**Elastic constant C33 and density across crystals of space group P-3m1 that contain oxygen**

Here are 11 crystals of space group P-3m1 that contain oxygen with their elastic constant C33 and density. These values come from SevenNet-l3i5 calculations run in SevenNet 0.13.0.

```
crystal     C33 (GPa)  density (g/cm³)
Hf2NbO6        335.33              9.3
Ti2SnPb3O9     190.97              8.2
GdInO3         143.35              7.8
GaInBi2O6      184.14              7.6
HfAl2PbO6      285.98              7.1
AlGaAg2O4      407.34              6.5
ZrAl2PbO6      284.50              5.9
Na3Ta2NbO9     278.84              5.8
TiAl2PbO6      290.71              5.8
Ba2SrO3        131.85              5.5
Sr3ZrTi2O9     255.95              5.0
```

Of all the entries, Ba2SrO3 has the lowest elastic constant C33 (131.85 GPa), while AlGaAg2O4 has the highest (407.34 GPa). In this table I can't see any clear relation between density and elastic constant C33.